## Outward shift of the neighbours and maximum shift of a host atom across bromine vacancies in crystals that contain bromine

Using VASP with PBE+D3(BJ), we obtained the outward shift of the neighbours and maximum shift of a host atom of 6 bromine vacancies in crystals that contain bromine, listed in the table below.

| crystal | crystal structure | defect | mean outward shift of neighbours (Å) | max. shift of a host atom (Å) |
|---|---|---|---|---|
| BeBr2 | Ibam | Br vacancy, cell of 29 atoms | 0.010 | 0.34 |
| IrRuBr6 | P-31m | Br vacancy, cell of 23 atoms | 0.081 | 0.26 |
| SbSBr | Pnma | Br vacancy, cell of 23 atoms | -0.130 | 0.17 |
| ZrBrN | Pmmn | Br vacancy, cell of 23 atoms | 0.064 | 0.11 |
| Sr2CuBr2O2 | I4/mmm | Br vacancy, cell of 34 atoms | 0.058 | 0.09 |
| Hf2BrN2Cl | R3m | Br vacancy, cell of 23 atoms | 0.003 | 0.07 |

The outward shift of the neighbours spans from -0.130 Å for the Br vacancy in SbSBr to 0.081 Å for the Br vacancy in IrRuBr6. Sorting the crystals by outward shift of the neighbours gives no recognizable pattern in the maximum shift of a host atom.